## Computed Fermi velocity, density and mean nearest-neighbour distance of crystals of space group R-3m that contain iridium

Below are the Fermi velocity, density and mean nearest-neighbour distance of 9 crystals of space group R-3m that contain iridium. None of these numbers are measured. They come from PBE calculations done in VASP 6.6.1.

| crystal | mean Fermi velocity (×10⁵ m/s) | density (g/cm³) | mean nearest-neighbour distance (Å) |
|---|---|---|---|
| PtIr | 4.65 | 21.38 | 2.76 |
| PdIr | 3.82 | 16.70 | 2.72 |
| IrMo | 6.23 | 15.89 | 2.76 |
| CuIr | 3.45 | 15.75 | 2.65 |
| IrRu3 | 6.03 | 14.70 | 2.69 |
| Co2RhIr | 3.37 | 13.33 | 2.60 |
| Ni3Ir | 2.31 | 12.58 | 2.52 |
| Co2NiIr | 2.70 | 12.57 | 2.52 |
| Cu3Ir | 4.59 | 12.35 | 2.58 |

Of all the entries, IrMo comes out with the highest Fermi velocity (6.23 ×10⁵ m/s) and Ni3Ir with the lowest (2.31 ×10⁵ m/s). In most cases, a crystal whose mean nearest-neighbour distance is larger also has a Fermi velocity that is higher. CuIr and Cu3Ir are a case where the trend breaks. Although CuIr has the larger mean nearest-neighbour distance, at 2.65 Å versus 2.58 Å, its Fermi velocity is lower, at 3.45 ×10⁵ m/s versus 4.59 ×10⁵ m/s.

PBE usually gives volumes slightly larger than measured ones, and so densities that are slightly too low.